The longitudinal speed of sound and transverse speed of sound given here for 10 crystals of space group P2_1/m that contain oxygen were obtained by calculation, using PBEsol as implemented in VASP.

```
crystal	longitudinal speed of sound (km/s)	transverse speed of sound (km/s)
NaHO	4.85	2.6
LuYO3	5.25	2.5
TiSnO3	4.06	2.4
LuScO3	5.31	2.5
MgZnCdO3	6.06	3.1
NaClO3	3.64	1.6
SrTeO3	3.99	2.0
ZrHfO4	5.98	3.0
Mg2ZnO3	8.01	4.6
Li2H4BrClO2	4.57	2.6
```

Looking at the transverse speed of sound and the longitudinal speed of sound side by side, the two tend to rise together. Compare NaHO with LuScO3. Although NaHO has the higher transverse speed of sound (2.6 km/s, against 2.5 km/s for LuScO3), its longitudinal speed of sound of 4.85 km/s is lower than the 5.31 km/s of LuScO3.

Likewise, Li2H4BrClO2 has a higher transverse speed of sound than LuYO3 (2.6 km/s and 2.5 km/s), yet the longitudinal speed of sound of Li2H4BrClO2 (4.57 km/s) is lower than the longitudinal speed of sound of LuYO3 (5.25 km/s). Of all crystals in the table, Mg2ZnO3 has the highest transverse speed of sound (4.6 km/s) and NaClO3 the lowest (1.6 km/s).